For this part of the report, 8 films with (001) faces were calculated with PBE in CP2K, and their ionisation energy, minimum direct gap and electron affinity are given in the table. All crystals had first been relaxed with LDA, and these structures were then used for the calculations.

| crystal | crystal structure | film | ionisation energy (eV) | minimum direct gap (eV) | electron affinity (eV) |
|---|---|---|---|---|---|
| Na4Br2O(001) | I4/mmm | 7.3 Å | 4.263 | 2.226 | 2.04 |
| PdAs2(001) | Pa-3 | 6.0 Å | 4.675 | 0.315 | 4.52 |
| RuP4(001) | P-1 | 18.5 Å | 5.137 | 0.476 | 4.71 |
| MgTi2O5(001) | Cmcm | 4.9 Å | 5.949 | 3.097 | 3.17 |
| AlGaInN3(001) | P2_1 | 14.6 Å | 6.044 | 1.754 | 4.29 |
| TiO2(001) | I4_1/amd | 9.5 Å | 6.117 | 1.893 | 4.60 |
| AgTcO4(001) | I4_1/a | 8.3 Å | 6.858 | 1.157 | 5.74 |
| SiO2(001) | P4_12_12 | 6.9 Å | 7.906 | 3.747 | 4.21 |

SiO2(001) came out with the largest minimum direct gap, 3.747 eV, and PdAs2(001) with the smallest minimum direct gap, 0.315 eV. Crystals with a larger electron affinity tended to have a smaller minimum direct gap. AgTcO4(001) and PdAs2(001) went against this. With 5.74 eV, AgTcO4(001) had a larger electron affinity than PdAs2(001), which had 4.52 eV. Even so, the minimum direct gap of AgTcO4(001), 1.157 eV, was larger than that of PdAs2(001), 0.315 eV. Splitting the table into the 5 crystals that contain oxygen and the rest gave a mean minimum direct gap of 2.424 eV for the first group and 0.848 eV for the second.